**Films with (11-20) faces that contain oxygen compared by mean nearest-neighbour distance and band gap**

The table lists mean nearest-neighbour distance and band gap for 10 films with (11-20) faces that contain oxygen, all computed with LDA in VASP 6.6.1.

```
crystal            crystal structure   film  mean nearest-neighbour distance (Å)  band gap (eV)
BaSrCuBrO2(11-20)                R3m  6.1 Å                                 2.18            1.3
LuScO3(11-20)                   P3m1  5.1 Å                                 2.00            2.6
RbLiO(11-20)                P6_3/mmc  3.4 Å                                 2.00            1.0
LiGaO2(11-20)                   R-3m  8.7 Å                                 1.93            2.6
AlInO3(11-20)                    R3c  7.7 Å                                 1.89            1.8
Mg3ZnO4(11-20)                  P3m1  4.8 Å                                 1.89            2.3
MgZnO2(11-20)                    R3m  6.4 Å                                 1.88            1.9
YAlO3(11-20)                    P3m1  5.0 Å                                 1.83            3.4
Li2ZrMoO6(11-20)                 R-3  5.1 Å                                 1.81            3.5
LiAsO3(11-20)                    R-3  7.2 Å                                 1.80            2.8
```

Where the band gap is larger, the mean nearest-neighbour distance is mostly smaller. Compare LuScO3(11-20) and AlInO3(11-20): the band gap of LuScO3(11-20) is larger (2.6 eV against 1.8 eV), while its mean nearest-neighbour distance is larger (2.00 Å against 1.89 Å).